Substitution energy and maximum atomic spin moment across carbon-doped crystals

This section reports the substitution energy and maximum atomic spin moment of 17 carbon-doped crystals. The values were computed at the PBEsol level using VASP 6.6.1.

```
crystal     crystal structure                                                              defect  substitution energy (eV)  max. spin moment of an atom (μB)
ZrSiO4               I4_1/amd                                           C-doped, cell of 36 atoms                       9.0                              0.72
Ge3N4                  P6_3/m                                           C-doped, cell of 28 atoms                       2.9                              0.37
Si2GeN4                P2_1/m                                           C-doped, cell of 28 atoms                       3.4                              0.36
Ge3Sn3N8                   R3                                           C-doped, cell of 28 atoms                       3.0                              0.36
MgSnN2                    R3m                                           C-doped, cell of 28 atoms                       3.9                              0.35
Si2SnN4                    Cc                                           C-doped, cell of 28 atoms                       3.0                              0.34
Si3Ge3N8                   C2                                           C-doped, cell of 28 atoms                       3.0                              0.34
MgScGaSnN4                 Pm  C-doped, +3.6% biaxial strain in the (100) plane, cell of 32 atoms                       3.8                              0.33
ScIn3N4                 P-43m                                           C-doped, cell of 32 atoms                       3.7                              0.33
TiSi2Ge3N8                 Pm                                           C-doped, cell of 42 atoms                       3.7                              0.30
AlN               zinc blende                                           C-doped, cell of 54 atoms                       5.2                              0.28
AlBN2                      Pm                                           C-doped, cell of 32 atoms                       3.7                              0.27
Al2GaN3                Cmc2_1                                           C-doped, cell of 36 atoms                       4.6                              0.26
LaY2N3                  P-3m1                                           C-doped, cell of 24 atoms                       4.1                              0.26
Al3GaIn2N6                 Cm                                           C-doped, cell of 36 atoms                       4.4                              0.25
Sc2Al3InN6               P31m                                           C-doped, cell of 36 atoms                       4.2                              0.25
TaFeB                   P-62m                                           C-doped, cell of 27 atoms                       1.3                              0.00
```

The substitution energy ranges from 1.3 eV for C-doped TaFeB to 9.0 eV for C-doped ZrSiO4. No clear trend connects the substitution energy with the maximum atomic spin moment here.

Each defect is neutral. The atoms added or removed are exchanged with the pure elements, and the energies refer to this.